## Crystals of space group P3m1 that contain selenium: computed shear modulus, elastic constant C13, elastic constant C44 and lattice parameter a

The table lists shear modulus, elastic constant C13, elastic constant C44 and lattice parameter a for 8 crystals of space group P3m1 that contain selenium, calculated at the LDA level with CP2K 2026.2.

```
crystal   shear modulus (GPa)  C13 (GPa)  C44 (GPa)   a (Å)
TiSnSe4                  18.6      15.04          6  3.6443
GaIn3Se4                 15.3      12.33          8  3.9110
InAgSe2                  10.8      42.00          9  4.2496
MgZnSe2                  20.6      37.98         16  4.0549
ZnCd2Se3                 19.6      42.12         17  4.1521
Zn2CdSe3                 24.6      42.90         21  4.0436
Ti2SeS3                  35.7      16.67         21  3.3439
Ge2SnSe3                 32.5      34.38         43  3.9673
```

The lattice parameter a tends to follow the elastic constant C13: a higher elastic constant C13 usually comes with a larger lattice parameter a. Compare Zn2CdSe3 with InAgSe2: the elastic constant C13 is 42.90 GPa against 42.00 GPa, while the lattice parameter a is 4.0436 Å against 4.2496 Å, so the lattice parameter a of Zn2CdSe3 is smaller despite its higher elastic constant C13.

The comparison of Ti2SeS3 with GaIn3Se4 gives one more exception. Although Ti2SeS3 has the higher elastic constant C13 of the two, 16.67 GPa against 12.33 GPa, its lattice parameter a of 3.3439 Å is smaller than the 3.9110 Å found for GaIn3Se4. The lattice parameter a of InAgSe2, 4.2496 Å, is the largest lattice parameter a listed, while that of Ti2SeS3, 3.3439 Å, is the smallest lattice parameter a. Averaged over the 3 crystals that contain zinc, the lattice parameter a is 4.0835 Å, compared with 3.8232 Å for the rest.